Crystals that contain calcium: effective electron mass and band gap

For 8 crystals that contain calcium, the effective electron mass and band gap given below were calculated with GLLB-SC, using GPAW. The structures used here had been relaxed previously with a separate method, PBE+D3(BJ). The column of mean atomic mass depends only on the formula of each crystal, not on the calculations.

| crystal | structure | mean atomic mass (u) | electron mass (mₑ) | band gap (eV) |
|---|---|---|---|---|
| CaZn2CdBr8 | P-1 | 76.9 | 0.347 | 4.84 |
| Ca4PI5 | I4/mmm | 82.6 | 0.456 | 4.06 |
| CaMgPI | R3m | 55.6 | 0.458 | 3.47 |
| CaMgPBr | R3m | 43.8 | 0.473 | 3.55 |
| CaMgPCl | R3m | 32.7 | 0.482 | 3.58 |
| CaMgCl4 | P2/m | 34.4 | 0.526 | 8.78 |
| Ca2SnPbF8 | P4mm | 46.5 | 0.671 | 5.54 |
| CaClF | P3m1 | 31.5 | 1.247 | 8.58 |

In general, the mean atomic mass is lower where the effective electron mass is larger. Ca2SnPbF8 and CaMgPCl are one exception. Ca2SnPbF8 has the larger effective electron mass of the two, 0.671 mₑ compared with 0.482 mₑ, while its mean atomic mass, 46.5 u, is higher than that of CaMgPCl, 32.7 u. The mean effective electron mass is 0.752 mₑ for the 3 crystals that contain chlorine and 0.481 mₑ for the rest.